The table lists the net spin moments per atom of 10 crystals that contain phosphorus, calculated with r2SCAN+rVV10 in VASP. The geometries come from an earlier relaxation with rev-vdW-DF2. Mean atomic mass is determined by the formula and was not calculated.

| crystal | net moment per atom (μB) | mean atomic mass (u) |
|---|---|---|
| Fe2PCl (P4mm) | 1.30 | 44.5 |
| MnZnPBr (R3m) | 1.25 | 57.8 |
| Cr2PIBr2 (Pmm2) | 1.00 | 70.3 |
| MnPSe3 (R-3) | 1.00 | 64.6 |
| MnFeP2S6 (C2) | 0.90 | 36.5 |
| CrPCl (P3m1) | 0.67 | 39.5 |
| MnNiP2S6 (C2) | 0.30 | 36.8 |
| NiGeP2Se6 (C2) | 0.20 | 66.7 |
| MnPTe3 (C2/m) | 0.00 | 93.7 |
| FePS3 (C2/m) | 0.00 | 36.6 |

Knowing the mean atomic mass of a crystal in this table says little about its net spin moment per atom. MnFeP2S6 and MnNiP2S6 have nearly the same mean atomic mass, 36.5 u and 36.8 u, but clearly different net spin moments per atom, 0.90 μB and 0.30 μB.